Calculated ionisation energy, minimum direct gap, electron affinity and mean nearest-neighbour distance for films with (110) faces that contain oxygen

Calculated values of ionisation energy, minimum direct gap, electron affinity and mean nearest-neighbour distance follow for 12 films with (110) faces that contain oxygen. Method: PBEsol. Program: GPAW 26.7.0.

| crystal | crystal structure | film | ionisation energy (eV) | minimum direct gap (eV) | electron affinity (eV) | mean nearest-neighbour distance (Å) |
|---|---|---|---|---|---|---|
| ZrO2(110) | I4_1/amd | 5.6 Å | 6.7 | 3.9 | 2.8 | 1.95 |
| ZrHfO4(110) | I4_1/a | 7.1 Å | 5.8 | 3.6 | 2.3 | 2.01 |
| CoSbO4(110) | Imma | 4.2 Å | 5.7 | 0.5 | 5.2 | 1.86 |
| CdO(110) | zinc blende | 7.2 Å | 5.8 | 0.6 | 5.2 | 2.12 |
| HfSiO4(110) | I4_1/amd | 4.7 Å | 7.9 | 4.0 | 3.9 | 1.74 |
| Lu2Si2O7(110) | C2/m | 10.6 Å | 6.6 | 4.1 | 2.6 | 1.74 |
| Y2Si2O7(110) | C2/m | 5.4 Å | 6.2 | 3.8 | 2.4 | 1.74 |
| GeSnO4(110) | I4_1md | 4.6 Å | 8.2 | 2.1 | 6.1 | 1.88 |
| SrO(110) | rock salt | 7.2 Å | 3.2 | 2.0 | 1.3 | 2.37 |
| Mg2CdO3(110) | I4/mmm | 6.7 Å | 4.6 | 2.2 | 3.2 | 2.12 |
| ZnO(110) | zinc blende | 9.7 Å | 6.0 | 1.1 | 4.9 | 1.92 |
| SiCO4(110) | C222_1 | 13.3 Å | 8.6 | 3.0 | 5.6 | 1.40 |

The mean nearest-neighbour distance ranges from 1.40 Å for SiCO4(110) to 2.37 Å for SrO(110). The trend is negative. Crystals whose mean nearest-neighbour distance is larger usually show a lower ionisation energy. ZrO2(110) and CoSbO4(110) go against this. ZrO2(110) has the larger mean nearest-neighbour distance (1.95 Å against 1.86 Å), yet its ionisation energy is higher: 6.7 eV against 5.7 eV. CoSbO4(110) and GeSnO4(110) have nearly the same mean nearest-neighbour distance (1.86 Å and 1.88 Å). Their ionisation energy differs clearly: 5.7 eV against 8.2 eV.